Table: densities of states near the Fermi level for crystals of space group P3m1

For this entry we calculated the densities of states near the Fermi level of 9 crystals of space group P3m1, using PBE+D3 as implemented in CP2K. We did not relax the structures again here. They come from an earlier relaxation with PBEsol. We list the mean atomic mass for reference only, since it comes from the formula and not from the calculations.

```
crystal    mean atomic mass (u)  DOS within 0.2 eV of the Fermi level (states/eV per atom)
Si3GeSnC3                  39.0                                                      0.147
Al2CuAg                    56.3                                                      0.268
GaInAsN                    68.4                                                      0.329
SrAl2InSb                  75.6                                                      0.314
AlCuAg2                    76.6                                                      0.198
MgZnCdTe3                  97.5                                                      0.340
In2CuAg                   100.3                                                      0.351
CuAgSn2                   102.2                                                      0.431
CuAgAuSn                  121.8                                                      0.378
```

Crystals with a higher density of states near the Fermi level tend to have a higher mean atomic mass as well, though this is a tendency and not a strict rule. For GaInAsN and AlCuAg2 the rule breaks down. The density of states near the Fermi level is 0.329 states/eV per atom for GaInAsN and 0.198 states/eV per atom for AlCuAg2, while the mean atomic mass is 68.4 u for GaInAsN and 76.6 u for AlCuAg2, so the mean atomic mass of GaInAsN is lower. The density of states near the Fermi level ranges from 0.147 states/eV per atom for Si3GeSnC3 up to 0.431 states/eV per atom for CuAgSn2.

Keep in mind that these calculations say nothing about whether every one of these crystals can actually be made. Some exist only on paper.